## Log entry, sheets that contain selenium: mean nearest-neighbour distance, interlayer binding energy and layer spacing

We ran SevenNet-l3i5+D3(BJ) calculations in SevenNet on 9 sheets that contain selenium and collected their mean nearest-neighbour distance, interlayer binding energy and layer spacing in the table below.

\begin{tabular}{lrrrr}
\hline
crystal & form & mean nearest-neighbour distance (Å) & binding energy of the two layers (J/m²) & layer spacing (Å) \\
\hline
MoSeS & turned 180°, S over a hollow & 2.45 & 0.5347 & 6.0888 \\
MoTeSe & parallel, Se over a hollow & 2.60 & 0.5853 & 6.5835 \\
Bi2Se3 & parallel, Se over a deeper Se & 2.90 & 0.3846 & 9.5356 \\
MoSe2 & parallel, Se over a hollow & 2.53 & 0.5380 & 6.3654 \\
HfSe2 & parallel, Se over a deeper Se & 2.67 & 0.3991 & 6.1590 \\
BiSbSe3 & parallel, Se over a deeper Se & 2.86 & 0.3974 & 9.3494 \\
Bi2TeSe2 & parallel, Se over Se & 2.94 & 0.2162 & 10.9711 \\
Sb2Te2Se & turned 180°, Se over a deeper Te & 2.95 & 0.3703 & 10.0062 \\
Sb2TeSe2 & parallel, Se over Se & 2.91 & 0.4433 & 9.5337 \\
\hline
\end{tabular}

Where the layer spacing is larger, the mean nearest-neighbour distance is usually larger too. Take MoTeSe (layer spacing 6.5835 Å, mean nearest-neighbour distance 2.60 Å) and HfSe2 (layer spacing 6.1590 Å, mean nearest-neighbour distance 2.67 Å). The first has the larger layer spacing, but its mean nearest-neighbour distance is smaller, which goes against the trend. The layer spacing ranges from 6.0888 Å for MoSeS up to 10.9711 Å for Bi2TeSe2. The mean layer spacing is 6.3459 Å among the 3 crystals that contain molybdenum and 9.2592 Å among the rest.